**Band gap and effective electron mass of crystals that contain indium: calculated values**

We calculated the band gap and effective electron mass of 8 crystals that contain indium using LDA as implemented in CP2K. The table below collects the values. Before these calculations, the crystal structures had been relaxed with PBEsol. The average atomic mass came from the formula alone, not from the calculations.

```
crystal	structure	mean atomic mass (u)	band gap (eV)	electron mass (mₑ)
ScGa2In3N6	Cm	51.08	0.812	0.1
Sc2GaInO6	R3	37.04	3.163	0.4
AlIn2B3N6	P31m	31.09	2.093	0.3
Al3InN4	Pm	31.47	2.190	0.3
Sc2Al2GaInN6	C2	34.37	1.916	0.7
YInN2	P2_1/m	57.94	0.703	0.1
AlGaIn2O6	Cm	42.23	1.898	0.2
Al5In2Sb4AsP2	Cm	70.60	0.445	0.1
```

Where the effective electron mass was larger, the band gap was usually larger too. A counterexample came from Sc2Al2GaInN6 and Al3InN4: with 0.7 mₑ the effective electron mass of Sc2Al2GaInN6 was larger than the 0.3 mₑ of Al3InN4, but its band gap of 1.916 eV was smaller than 2.190 eV. Among the 3 crystals that contain scandium, the effective electron mass averaged 0.4 mₑ, against 0.2 mₑ among the rest.